This table covers 12 crystals that contain niobium. Their volume per atom and formation energy were calculated in VASP at the PBE+D3(BJ) level.

| crystal | structure | volume per atom (Å³) | formation energy (eV/atom) |
|---|---|---|---|
| Ca3NbAsO7 | I4mm | 13.5 | -2.5258 |
| Ti2NbWS8 | P-6m2 | 18.1 | -1.1477 |
| Ti2NbMoS8 | P3m1 | 18.1 | -1.1610 |
| NbBiC2 | R3m | 18.3 | 0.7685 |
| NbWSe2S2 | Pm | 19.1 | -0.8690 |
| NbVTeS3 | P3m1 | 19.3 | -0.9087 |
| NbReSe4 | P-6m2 | 20.2 | -0.5009 |
| NbWSe4 | P-6m2 | 20.3 | -0.6914 |
| NbSn2S6 | P-3m1 | 21.1 | -0.6896 |
| NbBiSe2S2 | Pm | 24.2 | -0.6064 |
| NbSbAs2I2 | P-6m2 | 28.0 | -0.1310 |
| HfNbSn2Te8 | Cm | 29.4 | -0.3390 |

In this set, the formation energy is highest for NbBiC2 (0.7685 eV/atom) and lowest for Ca3NbAsO7 (-2.5258 eV/atom). On the whole, entries whose formation energy is higher also show a larger volume per atom. NbBiC2 runs against this trend: its formation energy is higher than that of NbSn2S6 (0.7685 eV/atom against -0.6896 eV/atom), yet its volume per atom, at 18.3 Å³, is smaller than the 21.1 Å³ of NbSn2S6.